Calculated maximum instantaneous d-shell moment and maximum lasting d-shell moment of crystals of three elements

For 11 crystals of three elements, the table gives the maximum instantaneous d-shell moment and maximum lasting d-shell moment as calculated with PBEsol+DMFT in w2dynamics. The geometries come from an earlier relaxation with PBEsol. The calculations assume a paramagnet at 600 K. Mean atomic masses are obtained from the formulas, independently of any calculation.

<table>
<tr><th>crystal</th><th>structure</th><th>mean atomic mass (u)</th><th>max. instantaneous moment of a d shell (μB)</th><th>max. lasting moment of a d shell (μB)</th></tr>
<tr><td>Mn5CoPt2</td><td>I4/mmm</td><td>90.5</td><td>2.995</td><td>2.48</td></tr>
<tr><td>Mn3Ge2Pb</td><td>P6/mmm</td><td>86.2</td><td>2.615</td><td>1.96</td></tr>
<tr><td>Mn3Ge2Sn</td><td>P6/mmm</td><td>71.5</td><td>2.529</td><td>1.81</td></tr>
<tr><td>MnInCu4</td><td>P6_3mc</td><td>70.7</td><td>3.783</td><td>3.68</td></tr>
<tr><td>Fe6SiGe2</td><td>P-62m</td><td>56.5</td><td>2.241</td><td>1.70</td></tr>
<tr><td>ZnCu3O4</td><td>Pm-3m</td><td>40.0</td><td>0.963</td><td>0.92</td></tr>
<tr><td>Fe2As2O7</td><td>C2/m</td><td>34.0</td><td>3.864</td><td>3.84</td></tr>
<tr><td>FeCN2</td><td>P-6m2</td><td>24.0</td><td>3.738</td><td>3.69</td></tr>
<tr><td>FeCN2</td><td>Cmcm</td><td>24.0</td><td>3.733</td><td>3.69</td></tr>
<tr><td>Fe2N2O7</td><td>C2/m</td><td>22.9</td><td>4.803</td><td>4.78</td></tr>
<tr><td>Li3NbO4</td><td>I-42m</td><td>22.2</td><td>1.405</td><td>0.00</td></tr>
</table>

The maximum lasting d-shell moment ranges from 0.00 μB for Li3NbO4 to 4.78 μB for Fe2N2O7. The maximum instantaneous d-shell moment and the maximum lasting d-shell moment tend to rise together.

MnInCu4 and FeCN2 (Cmcm) run against this tendency. MnInCu4 has the larger maximum instantaneous d-shell moment, 3.783 μB against 3.733 μB, but its maximum lasting d-shell moment, 3.68 μB, is smaller than the 3.69 μB of FeCN2 (Cmcm). The 3 crystals that contain nitrogen have a mean maximum lasting d-shell moment of 4.05 μB. The others have a mean of 2.05 μB.